The table below lists the surface energy and mean nearest-neighbour distance of 12 films that contain antimony. All values were calculated with SevenNet-l3i5 in SevenNet 0.13.0.

```
crystal,crystal structure,film,surface energy (J/m²),mean nearest-neighbour distance (Å)
CdSb(010),Pbca,4.1 Å,0.2,2.87
AuSn2Sb2(010),Aea2,13.1 Å,0.1,2.80
CaZn2Sb2(10-11),P-3m1,3.5 Å,0.4,2.80
AlSb(100),I-4m2,13.7 Å,0.4,2.79
In2SbAs(100),P-4m2,6.8 Å,0.4,2.76
Mn2BiSb(11-20),P-6m2,8.4 Å,0.8,2.73
Al5GaSb6(010),Cm,19.8 Å,0.5,2.67
GaAlSb2(010),Pmc2_1,22.5 Å,0.5,2.67
AlIn2SbAs2(100),Imm2,8.7 Å,0.4,2.62
Al2Ga3Sb4P(100),Imm2,4.2 Å,0.4,2.55
AlGa2SbAs2(100),I-4m2,8.2 Å,0.5,2.50
CoNiSbAs(11-20),P3m1,7.4 Å,0.8,2.36
```

Broadly speaking, the surface energy decreases as the mean nearest-neighbour distance increases in this set, so that a larger mean nearest-neighbour distance generally means a lower surface energy. The tendency does not hold for every pair. Compare Mn2BiSb(11-20) and Al2Ga3Sb4P(100): Mn2BiSb(11-20) has the larger mean nearest-neighbour distance (2.73 Å against 2.55 Å), while its surface energy is higher (0.8 J/m² against 0.4 J/m²). For AuSn2Sb2(010) the mean nearest-neighbour distance is 2.80 Å and for AlSb(100) it is 2.79 Å, almost the same value. The surface energy, on the other hand, is 0.1 J/m² for AuSn2Sb2(010) and 0.4 J/m² for AlSb(100). Among these crystals, the mean nearest-neighbour distance is largest for CdSb(010) and smallest for CoNiSbAs(11-20), with values of 2.87 Å and 2.36 Å respectively.